In this experiment 7 crystals of space group I4_1md that contain oxygen were calculated with LDA in VASP 6.6.1, and their mean nearest-neighbour distance, formation energy and lattice parameter c are set out below. Unlike the other quantities, the mean atomic mass requires no calculation beyond the formula.

```
crystal  mean nearest-neighbour distance (Å)  formation energy (eV/atom)  mean atomic mass (u)  c (Å)
TiSnO4                                1.9549                       -2.72                    38   6.15
ZrSiO4                                1.7959                       -3.31                    31   6.02
HfSiO4                                1.7977                       -3.39                    45   5.94
SiGeO4                                1.7824                       -2.61                    27   5.55
IrRuO4                                1.9334                       -1.34                    60   6.24
SnSiO4                                1.8026                       -2.48                    35   5.89
HfTiO4                                1.9509                       -3.68                    48   6.11
```

TiSnO4 shows the largest mean nearest-neighbour distance in the table (1.9549 Å), SiGeO4 the smallest (1.7824 Å). On the whole, the mean nearest-neighbour distance is larger where the lattice parameter c is larger. An exception is ZrSiO4: its lattice parameter c is larger than that of SnSiO4 (6.02 Å against 5.89 Å), yet its mean nearest-neighbour distance is smaller (1.7959 Å against 1.8026 Å).